### Formation energy, density and volume per atom of crystals of space group Cm

The table below lists the formation energy, density and volume per atom of 10 crystals of space group Cm, all calculated with r2SCAN in the unnamed plane-wave code.

| crystal | formation energy (eV/atom) | density (g/cm³) | volume per atom (Å³) |
|---|---|---|---|
| Zn3In3As2PTe3 | -0.4666 | 5.44 | 28.1 |
| Ga6Sb5As | -0.2429 | 5.49 | 27.8 |
| Sn4Te2SeS5 | -0.3758 | 4.99 | 26.9 |
| InCoAgSe3 | -0.4363 | 5.58 | 25.7 |
| PdPt3Si4 | -0.6521 | 11.13 | 15.0 |
| AlGa3AsN3 | -0.4950 | 5.41 | 13.5 |
| Mg2Zr3TiO10 | -3.4305 | 4.25 | 12.9 |
| Zr4Hf2C3N3 | -1.5697 | 8.93 | 12.4 |
| Zr2HfN3 | -1.8910 | 9.36 | 11.9 |
| Ta5WN6 | -1.1237 | 14.40 | 11.3 |

On the whole, the volume per atom was larger where the formation energy was higher, although the tendency was not strict. Ta5WN6 did not follow this tendency. Its formation energy was higher than that of Mg2Zr3TiO10 (-1.1237 eV/atom against -3.4305 eV/atom), yet its volume per atom was smaller, at 11.3 Å³ against 12.9 Å³. Ga6Sb5As gave the highest formation energy of all the crystals listed (-0.2429 eV/atom), and Mg2Zr3TiO10 gave the lowest formation energy (-3.4305 eV/atom).